The calculations used LDA in VASP and cover 9 crystals of space group I-42d. For each, the table gives the formation energy and band gap.

| crystal | formation energy (eV/atom) | band gap (eV) |
|---|---|---|
| BeCN2 | −0.7847 | 3.8 |
| MgTiN2 | −1.5165 | 2.2 |
| AuBS2 | −0.2091 | 1.6 |
| InAlN2 | −0.9445 | 1.5 |
| Ga2SiS | −0.3046 | 1.3 |
| AlCuSe2 | −0.6215 | 1.0 |
| ZnGeAs2 | −0.1270 | 0.2 |
| BePbN2 | −0.1519 | 0.2 |
| ZnSnSb2 | −0.0162 | 0.0 |

A larger band gap generally goes with a lower formation energy, although not in every case. The tendency does not hold for AuBS2 and AlCuSe2. Although AuBS2 has a larger band gap, 1.6 eV compared with 1.0 eV, its formation energy of −0.2091 eV/atom is higher than the −0.6215 eV/atom of AlCuSe2. Averaged over the 4 crystals that contain nitrogen, the band gap is 1.9 eV, against 0.8 eV for the rest.